### Table of effective hole mass and effective electron mass for crystals of two elements

The following data cover 14 crystals of two elements. Their effective hole mass and effective electron mass were calculated with r2SCAN, using VASP. All crystal structures were relaxed beforehand with PBEsol. Mean atomic masses are taken from the formulae and do not come from the calculations.

| crystal | structure | hole mass (mₑ) | mean atomic mass (u) | electron mass (mₑ) |
|---|---|---|---|---|
| PbTe | rock salt | 0.10 | 167 | 0.14 |
| Os2Si3 | Pbcn | 0.26 | 93 | 0.36 |
| ZnSe | R3m | 0.30 | 72 | 0.13 |
| Si3Ge7 | R3m | 0.12 | 59 | 0.23 |
| WO3 | P2_1/c | 1.83 | 58 | 0.47 |
| SiGe | Imm2 | 0.16 | 50 | 0.26 |
| ZnS | wurtzite | 0.48 | 49 | 0.20 |
| Cu2O | Pn-3m | 0.43 | 48 | 0.92 |
| Si5Sn | Imm2 | 0.19 | 43 | 0.27 |
| ZnO | wurtzite | 0.56 | 41 | 0.19 |
| Ge3C5 | P-43m | 0.48 | 35 | 0.32 |
| MgO | wurtzite | 1.08 | 20 | 0.36 |
| SiC | R3m | 0.60 | 20 | 0.49 |
| SiO2 | rutile | 1.24 | 20 | 0.44 |

The effective hole masses and mean atomic masses broadly run in opposite directions: crystals with a larger effective hole mass mostly show a lower mean atomic mass. One departure from the tendency involves WO3 and Ge3C5. Although WO3 has the larger effective hole mass of the two, at 1.83 mₑ against 0.48 mₑ, its mean atomic mass of 58 u is higher than the 35 u of Ge3C5. The effective hole mass ranges from 0.10 mₑ for PbTe to 1.83 mₑ for WO3. Averaged over the 5 crystals that contain oxygen, the effective hole mass is 1.03 mₑ. For the others the mean is 0.30 mₑ.